Listed below are 12 crystals that contain chlorine together with their elastic constant C12 and mean nearest-neighbour distance, as obtained from calculations with LDA in GPAW. Mean atomic masses are also listed. They follow from the formula of each crystal rather than from the calculations.

```
crystal           structure  mean atomic mass (u)  C12 (GPa)  mean nearest-neighbour distance (Å)
CsPbBr2Cl            P4/mmm                 107.1       6.94                                3.058
Ca3PCl3               Pm-3m                  36.8      14.16                                2.770
CsPbCl3    cubic perovskite                  89.3       8.93                                2.982
CaTlCl3    cubic perovskite                  70.2      11.95                                2.804
RbCaCl3    cubic perovskite                  46.4      10.55                                2.825
Cs2TeCl6              Fm-3m                  67.3      14.87                                2.751
TaClF3     cubic perovskite                  54.7      36.67                                2.158
CuCl            zinc blende                  49.5      70.92                                2.259
Rb2TeCl6              Fm-3m                  56.8      17.23                                2.730
PbClF                P4/nmm                  87.2      53.31                                2.661
Ca3AsCl3              Pm-3m                  43.1      13.11                                2.800
Tl2TeCl6              Fm-3m                  83.2      22.95                                2.712
```

Crystals with a higher elastic constant C12 tend to have a smaller mean nearest-neighbour distance, although the relation is not strict. Against this tendency, CuCl has a higher elastic constant C12 than TaClF3 (70.92 GPa and 36.67 GPa) but a larger mean nearest-neighbour distance (2.259 Å and 2.158 Å).

The 3 crystals that contain caesium have a mean elastic constant C12 of 10.25 GPa, compared with 27.87 GPa for the remaining ones. The elastic constant C12 ranges from 6.94 GPa for CsPbBr2Cl to 70.92 GPa for CuCl.